## Results for crystals of two elements: band gaps

For 11 crystals of two elements, the band gaps were calculated with GLLB-SC in GPAW. The results are given in the following table. Structural relaxation was carried out in advance with HSE06, not with the method used for the values reported here. The mean atomic mass is included for reference. It is determined by the formula, not by the calculations.

```json
[
  {"crystal": "RuSi (P2_13)", "band gap (eV)": 0.28, "mean atomic mass (u)": 64.6},
  {"crystal": "InP (wurtzite)", "band gap (eV)": 1.48, "mean atomic mass (u)": 72.9},
  {"crystal": "HfSe2 (Pca2_1)", "band gap (eV)": 1.60, "mean atomic mass (u)": 112.1},
  {"crystal": "Ga2Se3 (Cc)", "band gap (eV)": 2.25, "mean atomic mass (u)": 75.3},
  {"crystal": "Au2S (Pn-3m)", "band gap (eV)": 3.38, "mean atomic mass (u)": 142.0},
  {"crystal": "TiO2 (Pnma)", "band gap (eV)": 4.67, "mean atomic mass (u)": 26.6},
  {"crystal": "Ta2O5 (C2/m)", "band gap (eV)": 5.77, "mean atomic mass (u)": 63.1},
  {"crystal": "TiO2 (Fd-3m)", "band gap (eV)": 5.82, "mean atomic mass (u)": 26.6},
  {"crystal": "ZrO2 (C2/m)", "band gap (eV)": 7.73, "mean atomic mass (u)": 41.1},
  {"crystal": "SiO2 (P3_221)", "band gap (eV)": 9.93, "mean atomic mass (u)": 20.0},
  {"crystal": "SiO2 (P4_12_12)", "band gap (eV)": 10.02, "mean atomic mass (u)": 20.0}
]
```

The data indicate that mean atomic mass and band gap tend to move in opposite directions. A higher mean atomic mass is mostly accompanied by a smaller band gap. The tendency is not followed by Au2S and RuSi. Here Au2S has the higher mean atomic mass, 142.0 u compared with 64.6 u, while its band gap of 3.38 eV is larger than the value of 0.28 eV for RuSi. Of the crystals in the table, SiO2 (P4_12_12) has the largest band gap, at 10.02 eV, and RuSi has the smallest, at 0.28 eV. Averaged over the 6 crystals that contain oxygen, the band gap is 7.32 eV. For the others, the average is 1.80 eV.